The table below lists the ionisation energy, electron affinity and minimum direct gap of 7 sheets that contain tellurium, all of which were calculated with r2SCAN+D3(BJ) in GPAW 26.7.0. The geometries were not relaxed as part of these calculations, but had been relaxed beforehand with PBE+D3(BJ).

```
crystal                       form  ionisation energy (eV)  electron affinity (eV)  minimum direct gap (eV)
Bi2TeSe2              single layer                     6.1                     4.6                     1.74
InTe       turned 180°, Te over Te                     5.4                     3.9                     1.66
Bi2Te3                single layer                     5.6                     4.2                     1.51
Bi3SbTe6              single layer                     5.4                     4.2                     1.33
BiSbTeSe2     parallel, Se over Te                     5.4                     4.6                     0.79
InCuTe2                   3 layers                     4.6                     4.0                     0.59
Bi2Te2Se                  3 layers                     5.1                     4.6                     0.54
```

Of all the crystals in the table, Bi2TeSe2 has the largest minimum direct gap at 1.74 eV, while Bi2Te2Se has the smallest minimum direct gap at 0.54 eV. There is a tendency in the table for a higher ionisation energy to go together with a larger minimum direct gap, even if not every crystal fits it. Not all crystals fit this pattern, as the case of Bi2Te3 and InTe shows: the ionisation energy of Bi2Te3 is higher (5.6 eV against 5.4 eV), while its minimum direct gap is smaller (1.51 eV against 1.66 eV).